# Computed gap between filled and empty levels, maximum shift of a host atom and outward shift of the neighbours across point defects in crystals that contain phosphorus

Calculated values of gap between filled and empty levels, maximum shift of a host atom and outward shift of the neighbours are given for 12 point defects in crystals that contain phosphorus. The calculations used r2SCAN in the unnamed code.

| crystal | crystal structure | defect | gap between filled and empty levels (eV) | max. shift of a host atom (Å) | mean outward shift of neighbours (Å) |
|---|---|---|---|---|---|
| Cd2Sn2AsP3 | C2 | As vacancy, cell of 31 atoms | 0.0 | 0.367 | 0.0 |
| AlInAsP | P3m1 | In vacancy, cell of 35 atoms | 0.0 | 0.454 | -0.3 |
| In5Sb2P3 | R3m | P-on-In antisite (site 5 of 5), cell of 30 atoms | 0.0 | 0.320 | -0.1 |
| GaIn3P4 | Amm2 | P vacancy (next to 1 Ga and 3 In), cell of 31 atoms | 0.0 | 0.717 | -0.1 |
| Al5GaAs3P2N | Cm | As vacancy (site 1 of 3), cell of 35 atoms | 0.0 | 0.564 | -0.2 |
| Al2GaAs2P | Cm | P-on-Ga antisite, cell of 36 atoms | 0.3 | 0.131 | 0.1 |
| Li3PS4 | I-42m | P-on-S antisite, cell of 32 atoms | 0.6 | 0.147 | 0.0 |
| GaAlP2 | R3m | Ga-on-Al antisite, cell of 28 atoms | 1.0 | 0.016 | 0.0 |
| Na4Mg4Sb3P | Cm | Sb-on-P antisite, cell of 48 atoms | 1.1 | 0.216 | 0.1 |
| Al4Ga3AsP6 | R3m | Ga-on-Al antisite (site 3 of 4), cell of 56 atoms | 1.5 | 0.004 | 0.0 |
| AlIn3P4 | P-43m | In-on-Al antisite, cell of 32 atoms | 1.6 | 0.150 | 0.1 |
| BaSnP2O8 | C2/m | O vacancy (site 2 of 3), cell of 35 atoms | 4.1 | 0.311 | -0.3 |

The maximum shift of a host atom and the gap between filled and empty levels broadly run in opposite directions: crystals with a larger maximum shift of a host atom generally have a smaller gap between filled and empty levels. Compare the O vacancy in BaSnP2O8 with the P-on-Ga antisite in Al2GaAs2P: the maximum shift of a host atom is 0.311 Å against 0.131 Å, so larger for the O vacancy in BaSnP2O8, while the gap between filled and empty levels of the O vacancy in BaSnP2O8 is larger, 4.1 eV against 0.3 eV.